**Table of density of states near the Fermi level, maximum atomic spin moment and degree of spin polarisation near the Fermi level for crystals that contain cobalt**

Below are the density of states near the Fermi level, maximum atomic spin moment and degree of spin polarisation near the Fermi level of 8 crystals that contain cobalt. Every value was computed with PBE using VASP 6.6.1.

| crystal | DOS within 0.2 eV of the Fermi level (states/eV per atom) | max. spin moment of an atom (μB) | degree of spin polarisation (%) |
|---|---|---|---|
| Al5CoNi4 (P4/m) | 0.50 | 0.290 | 2 |
| Co2NiSn2S2 (C2/m) | 0.56 | 0.655 | 8 |
| VCo3N (Pm-3m) | 1.08 | 1.349 | 36 |
| CoCu2 (CdI2 type) | 0.76 | 1.567 | 56 |
| MnCoAs2 (Pmn2_1) | 0.85 | 1.612 | 60 |
| Al2CoNiRu (I4mm) | 0.75 | 1.738 | 52 |
| MnFe2Co (C2/m) | 1.02 | 2.446 | 35 |
| Fe4CoNi2Pd (P4/mmm) | 1.17 | 2.821 | 77 |

In this set, Al5CoNi4 has the lowest density of states near the Fermi level, at 0.50 states/eV per atom, and Fe4CoNi2Pd the highest density of states near the Fermi level, at 1.17 states/eV per atom. A larger maximum atomic spin moment tends to go with a higher density of states near the Fermi level, although not in every case. Comparing Al2CoNiRu and VCo3N shows an exception. The maximum atomic spin moment is larger for Al2CoNiRu (1.738 μB) than for VCo3N (1.349 μB). The density of states near the Fermi level, however, is lower for Al2CoNiRu (0.75 states/eV per atom) than for VCo3N (1.08 states/eV per atom).

These results say nothing about whether every crystal here can actually be made. Some are known only from calculations.